# Electron affinity, ionisation energy and minimum direct gap of single layers that contain selenium

Here we give the electron affinity, ionisation energy and minimum direct gap for 10 single layers that contain selenium. These are calculated values, obtained with LDA in GPAW 26.7.0. Before these calculations, all structures were relaxed with a different method, PBE+D3(BJ).

```
crystal	electron affinity (eV)	ionisation energy (eV)	minimum direct gap (eV)
TiPtSnSe6	5.085	5.485	0.5
TiSeS	5.989	6.390	0.8
Bi2SbAsTe5Se	4.774	5.253	0.8
Sb4Se3S3	5.055	5.569	0.8
SbAsTe2Se	4.439	5.118	0.9
SnSe2	5.535	6.175	1.0
Bi2Sb4Te6Se3	4.385	5.132	1.0
Bi4Se5S	5.343	6.123	1.2
Y2Te2Se	5.162	5.900	1.4
In3Se2S	4.535	6.116	1.7
```

The minimum direct gap and the ionisation energy appear to vary independently here. The largest minimum direct gap in the table, 1.7 eV, is found for In3Se2S. At the other end, TiPtSnSe6 has the smallest minimum direct gap, 0.5 eV.